Crystals that contain nitrogen: band gaps

Below are the band gaps of 7 crystals that contain nitrogen. They come from BLYP calculations in SIESTA. All geometries had been optimized with PBE before this work. The column for mean atomic mass is derived from the formula rather than calculated.

```
crystal	band gap (eV)	mean atomic mass (u)
HfMoN2 (P-6m2)	0.0	75.6
NbN (NiAs type)	0.0	53.5
ScIn2BN4 (Pm)	1.0	42.7
ScGa2BN4 (Pm)	2.3	31.4
B4AsPN2 (R3m)	0.0	22.1
ScAl2BN4 (Pm)	2.2	20.7
Al3BN4 (Pm)	4.5	18.5
```

Band gap and mean atomic mass mostly run in opposite directions. A larger band gap usually comes with a lower mean atomic mass. An exception is ScIn2BN4. Its band gap of 1.0 eV is larger than the 0.0 eV of B4AsPN2. Its mean atomic mass of 42.7 u is higher than the 22.1 u of B4AsPN2. In the series ScAl2BN4 2.2 eV, ScGa2BN4 2.3 eV, ScIn2BN4 1.0 eV, one element moves down its group. The band gap does not change in one direction.